# Computed electron affinity, minimum direct gap and ionisation energy for a set of films that contain arsenic

Listed below are 12 films that contain arsenic together with their electron affinity, minimum direct gap and ionisation energy, as calculated with HSE06 in VASP. These calculations start from structures previously relaxed with PBE.

```
crystal            crystal structure    film  electron affinity (eV)  minimum direct gap (eV)  ionisation energy (eV)
GaIn2Sb2As(010)                 Imm2  13.5 Å                   4.301                     0.54                    4.84
In2AsP(11-20)                    R3m   8.6 Å                   3.817                     1.63                    5.45
GaInSbAs(11-20)                 P3m1   4.4 Å                   3.427                     2.20                    5.63
In2SbAs(11-20)                   R3m   6.8 Å                   4.217                     1.10                    5.11
AlBAs2(11-20)                    R3m   3.7 Å                   3.742                     2.23                    5.97
GaIn2SbAs2(11-20)               P3m1   8.8 Å                   3.802                     1.39                    5.20
Al2InSb2As(11-20)               P3m1   8.7 Å                   3.813                     1.81                    5.28
InAs(10-10)                 wurtzite  15.1 Å                   4.297                     0.92                    5.22
In3SbAsP(100)                   Imm2  11.1 Å                   3.998                     1.04                    5.04
AlIn2As3(11-20)                 P3m1   6.4 Å                   4.408                     1.35                    5.50
In3AsP2(100)                   I-4m2   6.4 Å                   4.255                     1.66                    5.48
GaIn2As3(11-20)                 P3m1   6.4 Å                   4.299                     1.42                    5.36
```

The electron affinity is largest for AlIn2As3(11-20) (4.408 eV) and smallest for GaInSbAs(11-20) (3.427 eV). As a rule, crystals with a larger minimum direct gap tend to have a smaller electron affinity, though the tendency is not strict. The tendency breaks down for GaIn2As3(11-20) and In3SbAsP(100): GaIn2As3(11-20) has the larger minimum direct gap of the two (1.42 eV against 1.04 eV), yet its electron affinity (4.299 eV) is larger than that of In3SbAsP(100) (3.998 eV).